For 7 crystals that contain gallium, the Young's modulus, mean nearest-neighbour distance and Poisson's ratio were calculated with VASP 6.6.1 at the PBEsol level. The results are given in the table.

```
crystal	structure	Young's modulus (GPa)	mean nearest-neighbour distance (Å)	Poisson's ratio
GaAl3N4	Cm	291.5	1.898	0.26
ScAlGa2O6	R3	248.4	1.922	0.30
GaInP2	P3m1	100.2	2.405	0.27
YGaRh3	cubic perovskite	92.4	2.441	0.39
Ga2SbAs	R3m	86.9	2.504	0.25
AlGa3Se6	R3	65.8	2.522	0.35
LiGaCdPt	F-43m	68.9	2.719	0.40
```

Of all entries, LiGaCdPt has the largest mean nearest-neighbour distance and GaAl3N4 the smallest, with 2.719 Å and 1.898 Å respectively. A larger mean nearest-neighbour distance is, in most cases, accompanied by a lower Young's modulus. A departure from this tendency is seen for LiGaCdPt and AlGa3Se6. Although the mean nearest-neighbour distance of LiGaCdPt (2.719 Å) is larger than that of AlGa3Se6 (2.522 Å), its Young's modulus is higher, at 68.9 GPa against 65.8 GPa.